# Formation energy and density of crystals of space group Cmcm

This entry covers 9 crystals of space group Cmcm. Their formation energy and density were calculated with PBE, using VASP 6.6.1. Mean atomic masses are taken from the formulas.

| crystal | formation energy (eV/atom) | mean atomic mass (u) | density (g/cm³) |
|---|---|---|---|
| WB | -0.35 | 97 | 15.378 |
| HfNi | -0.52 | 119 | 12.102 |
| Zr2HfCN2 | -1.53 | 67 | 9.029 |
| SrHfO3 | -3.40 | 63 | 7.504 |
| BiAsO4 | -1.27 | 58 | 5.913 |
| SrBiClO2 | -2.03 | 73 | 5.774 |
| CaNi2O4 | -1.38 | 32 | 5.173 |
| Al2Ga | 0.03 | 41 | 4.010 |
| K2LiP | -0.39 | 29 | 1.659 |

The highest density here is 15.378 g/cm³, for WB. The lowest is 1.659 g/cm³, for K2LiP. Sorting by mean atomic mass roughly sorts by density in the same direction. The match is not exact. SrBiClO2 has a higher mean atomic mass than SrHfO3, at 73 u against 63 u. Yet its density is lower, at 5.774 g/cm³ against 7.504 g/cm³. The volume per atom of SrBiClO2 is 20.94 Å³. For SrHfO3 it is 13.90 Å³. This is why SrBiClO2 is the less dense of the two despite its heavier atoms. Density is mean atomic mass divided by volume per atom.